For 16 point defects in crystals that contain magnesium we computed the outward shift of the neighbours and maximum shift of a host atom with SevenNet-l3i5+D3(BJ) in SevenNet, and the results are collected in the table.

```
crystal     crystal structure                                             defect  mean outward shift of neighbours (Å)  max. shift of a host atom (Å)
MgZnCd3Te5                 Cm         Cd vacancy (site 2 of 3), cell of 29 atoms                                 -0.37                          0.389
MgZnO2                   P3m1          O vacancy (site 8 of 8), cell of 47 atoms                                 -0.26                          0.294
MgSn2Br6                P-31m                Mg-on-Sn antisite, cell of 27 atoms                                 -0.25                          0.251
MgCdS2                   P3m1                Mg-on-Cd antisite, cell of 36 atoms                                 -0.09                          0.102
Mg2H2O3                 P-3m1                        H vacancy, cell of 27 atoms                                 -0.07                          0.370
MgZn2O3                  P3m1  Mg-on-Zn antisite (site 3 of 4), cell of 36 atoms                                 -0.02                          0.021
Mg3ZnS3O                 Amm2                Mg-on-Zn antisite, cell of 32 atoms                                  0.05                          0.078
Mg3ZnO4                 Pm-3m                       Mg vacancy, cell of 31 atoms                                  0.10                          0.097
Mg2GeSnN4                  Pc                       Sn vacancy, cell of 31 atoms                                  0.15                          0.439
MgZn3O4                  P3m1         Zn vacancy (site 2 of 3), cell of 31 atoms                                  0.17                          0.294
MgSn2O3                P2_1/m                       Mg vacancy, cell of 23 atoms                                  0.19                          0.663
Mg3ZnF8                  Immm          F vacancy (site 1 of 3), cell of 35 atoms                                  0.19                          0.249
Mg2ZrO4                  Imma                       Zr vacancy, cell of 27 atoms                                  0.21                          0.265
MgTiO3                    R-3                       Ti vacancy, cell of 39 atoms                                  0.22                          0.338
MgO                  P4_2/mnm                       Mg vacancy, cell of 31 atoms                                  0.23                          0.331
Mg2SiSnN4                 I-4                Mg-on-Si antisite, cell of 32 atoms                                  0.24                          0.243
```

Sorted from the largest maximum shift of a host atom to the smallest maximum shift of a host atom, the list starts with the Mg vacancy in MgSn2O3 at 0.663 Å and ends with the Mg-on-Zn antisite in MgZn2O3 at 0.021 Å. Taken side by side, the maximum shift of a host atom and the outward shift of the neighbours of these crystals scatter without a clear pattern.